For 6 films with (110) faces, the electron affinity, band gap and ionisation energy were calculated with PBE+D3(BJ), using CP2K 2026.2, and are collected in the table below. Before these calculations, the structures had been relaxed with PBE.

```
crystal        crystal structure    film  electron affinity (eV)  band gap (eV)  ionisation energy (eV)
SiO2(110)                    I-4   6.3 Å                     4.7          3.421                   8.166
CsKSnCl6(110)              F-43m  14.9 Å                     4.7          2.584                   7.291
InP(110)             zinc blende   4.2 Å                     3.6          1.851                   5.457
BAs(110)             zinc blende  15.3 Å                     4.7          0.389                   5.071
GaAs(110)            zinc blende   6.1 Å                     4.6          0.348                   4.978
CsH(110)               CsCl type  16.3 Å                     0.5          2.248                   2.794
```

The band gap ranges from 0.348 eV for GaAs(110) to 3.421 eV for SiO2(110). There is a general trend in the table. When the ionisation energy is higher, the band gap is in most cases larger as well. Not every pair follows the tendency. BAs(110) has the higher ionisation energy (5.071 eV, compared with 2.794 eV for CsH(110)), yet its band gap is smaller (0.389 eV, compared with 2.248 eV).